## Computed mean nearest-neighbour distance and surface energy for films that contain nitrogen

For 14 films that contain nitrogen, the mean nearest-neighbour distance and surface energy were calculated with PET-OMat-S using UPET, and the results are collected below.

| crystal | crystal structure | film | mean nearest-neighbour distance (Å) | surface energy (J/m²) |
|---|---|---|---|---|
| B2PN(11-20) | R3m | 4.3 Å | 1.62 | 0.87 |
| AlBN2(010) | Pmc2_1 | 20.1 Å | 1.66 | 2.75 |
| AlGaInN3(010) | Cm | 4.9 Å | 1.90 | 1.71 |
| NaGeN(11-20) | P6_3mc | 4.7 Å | 2.03 | 0.66 |
| RuMoN2(11-20) | P6_3/mmc | 4.3 Å | 2.04 | 1.75 |
| ZrHf3N4(100) | Imm2 | 4.7 Å | 2.09 | 2.01 |
| TiTaN2(10-10) | P-3m1 | 7.6 Å | 2.11 | 1.57 |
| ZrHfTiN3(010) | Imm2 | 4.4 Å | 2.15 | 1.20 |
| YSc2N3(010) | C2/m | 9.9 Å | 2.15 | 2.04 |
| HfTiCN(110) | P4/mmm | 8.8 Å | 2.15 | 1.31 |
| Zr3N2(0001) | R-3c | 10.5 Å | 2.18 | 2.16 |
| ZrHf4N5(010) | Immm | 4.5 Å | 2.19 | 1.20 |
| Hf3C2N(110) | I4/mmm | 6.9 Å | 2.26 | 1.57 |
| In3AsPN(11-20) | P3m1 | 8.0 Å | 2.37 | 0.35 |

The values of mean nearest-neighbour distance scatter without a clear dependence on surface energy. Values of surface energy range from 0.35 J/m² for In3AsPN(11-20) to 2.75 J/m² for AlBN2(010).